For 7 crystals that contain bismuth, we worked out the mean nearest-neighbour distance, density of states near the Fermi level and Fermi velocity. The method was PBEsol, and the program was SIESTA 5.4.2. The table shows the values. The column with the mean atomic mass needs no calculation. The formula is enough to find it.

```
crystal,structure,mean atomic mass (u),mean nearest-neighbour distance (Å),DOS within 0.2 eV of the Fermi level (states/eV per atom),mean Fermi velocity (×10⁵ m/s)
CoRhBiAs,P3m1,111.44,2.50,0.69,4.386
NiRhBiAs,P3m1,111.38,2.53,0.65,5.092
PdBi,rock salt,157.70,2.83,0.51,10.578
CdSiBi2,P3m1,139.61,2.74,0.47,4.172
CuBiTe2,R3m,131.93,2.72,0.33,3.952
ZnSiBi2,P3m1,127.86,2.69,0.32,4.149
InBi,P4/nmm,161.90,3.13,0.29,6.647
```

Crystals with a higher mean atomic mass mostly have a larger mean nearest-neighbour distance as well. This is a trend, not a strict rule. Compare CoRhBiAs with NiRhBiAs. The mean atomic mass is higher for CoRhBiAs (111.44 u) than for NiRhBiAs (111.38 u). But the mean nearest-neighbour distance of CoRhBiAs (2.50 Å) is smaller than that of NiRhBiAs (2.53 Å). The largest mean nearest-neighbour distance belongs to InBi, with 3.13 Å. The smallest mean nearest-neighbour distance belongs to CoRhBiAs, with 2.50 Å.